The table lists the minimum optical phonon frequency and Young's modulus of 14 crystals of space group Cm that contain molybdenum, calculated with SevenNet-0 in SevenNet 0.13.0.

```
crystal     min. optical phonon at Γ (cm⁻¹)  Young's modulus (GPa)
TiMoCN                                 56.8                  144.6
VMo2Si5Ge                             100.0                  172.8
W2MoSi3Ge3                             68.0                  146.8
TaWMoSi6                               82.2                  173.2
AlMoB3                                179.4                  201.3
W2MoSi5Ge                              70.4                  161.9
W3Mo2C5                                84.9                  367.0
MoAsP                                  91.6                  108.0
WMo7N8                                 67.8                  366.3
VMoH                                  115.8                   84.8
Hf2Ti3MoN6                             80.7                  233.6
TaNb3W4Mo4                             66.4                   87.1
TaW3Mo3                                55.5                  111.0
TaWMo2P4                               38.6                  170.4
```

The highest minimum optical phonon frequency in the set belonged to AlMoB3, at 179.4 cm⁻¹, while TaWMo2P4 had the lowest minimum optical phonon frequency, at 38.6 cm⁻¹. In this set of crystals, the Young's modulus varied without any apparent dependence on the minimum optical phonon frequency. The mean minimum optical phonon frequency was 66.7 cm⁻¹ among the 8 crystals that contain tungsten and 104.0 cm⁻¹ among those that did not. Not all of the crystals considered here are known to be accessible in practice, since some exist only on paper, and calculations of this kind do not settle the question.